# Surface energy and mean nearest-neighbour distance in a set of films that contain gold

For 14 films that contain gold, the surface energy and mean nearest-neighbour distance were obtained from PET-OMat-S calculations carried out with UPET, and the results are collected in the following table.

```
crystal          crystal structure    film  surface energy (J/m²)  mean nearest-neighbour distance (Å)
Sc2Nb2AgAu(010)                 Cm   9.1 Å                   1.46                                 2.78
CrAuO2(11-20)                 R-3m   4.6 Å                   1.32                                 1.97
AuPt(101)                   P4/mmm   6.4 Å                   1.29                                 2.72
TiAu3(100)                  I4/mmm   6.4 Å                   1.27                                 2.80
AuPd3(111)              Cu3Au type  11.3 Å                   1.20                                 2.82
YAuGe(11-20)                P6_3mc   6.6 Å                   1.14                                 2.76
MnAu4(110)                    I4/m  13.7 Å                   1.00                                 2.81
ScAu3(0001)               P6_3/mmc   7.2 Å                   0.98                                 2.90
Ag2Au(10-11)             CdI2 type   4.8 Å                   0.68                                 2.92
NiAuSb2(11-20)               P-3m1   6.3 Å                   0.66                                 2.60
GaAu(100)                     Pnma   6.1 Å                   0.62                                 2.62
InAu3(100)                    Pmmn   7.1 Å                   0.54                                 2.93
AuSnBi(11-20)                 P3m1   8.4 Å                   0.48                                 2.82
InAuTe2(11-20)                P3m1   4.6 Å                   0.09                                 2.69
```

- Among the crystals in the table, InAu3(100) has the largest mean nearest-neighbour distance, at 2.93 Å, while CrAuO2(11-20) has the smallest, at 1.97 Å.
- The values of the mean nearest-neighbour distance and the surface energy vary independently of each other in this table, as far as can be seen.
- Although the mean nearest-neighbour distance of TiAu3(100) (2.80 Å) is close to that of AuSnBi(11-20) (2.82 Å), the two differ markedly in surface energy, with 1.27 J/m² and 0.48 J/m².